**Crystals that contain zinc and their effective electron mass and elastic constant C44**

The table below holds 8 crystals that contain zinc. Its columns give the effective electron mass and elastic constant C44. The values come from calculations with rVV10 in the unnamed plane-wave code.

```json
[
  {"crystal": "ZnI2", "structure": "P4_2/nmc", "electron mass (mₑ)": 0.21, "C44 (GPa)": 10},
  {"crystal": "ZnSiSe3", "structure": "R-3", "electron mass (mₑ)": 0.06, "C44 (GPa)": 4},
  {"crystal": "ZnCN2", "structure": "R-3m", "electron mass (mₑ)": 0.63, "C44 (GPa)": 11},
  {"crystal": "ZnPbS2", "structure": "P6_3mc", "electron mass (mₑ)": 0.31, "C44 (GPa)": 10},
  {"crystal": "ZnAl2SiAs4", "structure": "I-42m", "electron mass (mₑ)": 0.07, "C44 (GPa)": 52},
  {"crystal": "ZnPbTe2", "structure": "P6_3mc", "electron mass (mₑ)": 0.20, "C44 (GPa)": 8},
  {"crystal": "Zn2Al2Se5", "structure": "P-3m1", "electron mass (mₑ)": 0.28, "C44 (GPa)": 12},
  {"crystal": "ZnCdC2N4", "structure": "R-3m", "electron mass (mₑ)": 0.65, "C44 (GPa)": 10}
]
```

The elastic constant C44 is highest for ZnAl2SiAs4 (52 GPa). It is lowest for ZnSiSe3 (4 GPa). The effective electron mass does not follow the elastic constant C44 in any clear way. Neither rises nor falls with the other.